Table of lattice parameter a and density for crystals of space group P4/nmm

For 8 crystals of space group P4/nmm, the table gives the lattice parameter a and density as we calculate them with HSE06, using the unnamed code. Unlike the other columns, the mean atomic mass follows directly from the formula.

| crystal | a (Å) | mean atomic mass (u) | density (g/cm³) |
|---|---|---|---|
| ZnAu | 3.400 | 131.18 | 13.352 |
| AlAu | 3.552 | 111.98 | 11.172 |
| SrCaF4 | 3.982 | 33.95 | 3.765 |
| InAu | 3.884 | 155.89 | 12.206 |
| TaNi | 3.138 | 119.82 | 13.982 |
| TaPt | 3.331 | 188.01 | 18.774 |
| TiVAs | 3.443 | 57.91 | 6.154 |
| TaPd | 3.277 | 143.69 | 14.591 |

The lattice parameter a is largest for SrCaF4, at 3.982 Å, and smallest for TaNi, at 3.138 Å. We see density and lattice parameter a move in opposite directions in most rows: a crystal with a higher density usually has a smaller lattice parameter a. The tendency does not hold for InAu and TiVAs. Although InAu has the higher density of the two, 12.206 g/cm³ against 6.154 g/cm³, its lattice parameter a of 3.884 Å is larger than the 3.443 Å of TiVAs.